The work function and maximum atomic spin moment of sheets that contain chromium

Using SIESTA at the LDA level, the work function and maximum atomic spin moment were worked out for 6 sheets that contain chromium, as the table shows. The structures used here had first been relaxed with rev-vdW-DF2.

| crystal | form | work function (eV) | max. spin moment of an atom (μB) |
|---|---|---|---|
| TiCrCl6 | single layer | 5.438 | 3.133 |
| TaCrTe4 | 2 layers | 4.994 | 2.889 |
| CrTe2 | single layer | 5.354 | 2.856 |
| CrPt3Se8 | single layer | 5.681 | 2.843 |
| CrCoS2Br2 | single layer | 5.813 | 2.700 |
| CrAsSe4 | 2 layers | 5.852 | 2.212 |

The work function and the maximum atomic spin moment tended to move in opposite directions in this table. A counterexample came from TiCrCl6 and TaCrTe4: with 5.438 eV the work function of TiCrCl6 was larger than the 4.994 eV of TaCrTe4, but its maximum atomic spin moment of 3.133 μB was larger than 2.889 μB. Among these crystals, CrAsSe4 had the largest work function, at 5.852 eV, and TaCrTe4 the smallest, at 4.994 eV.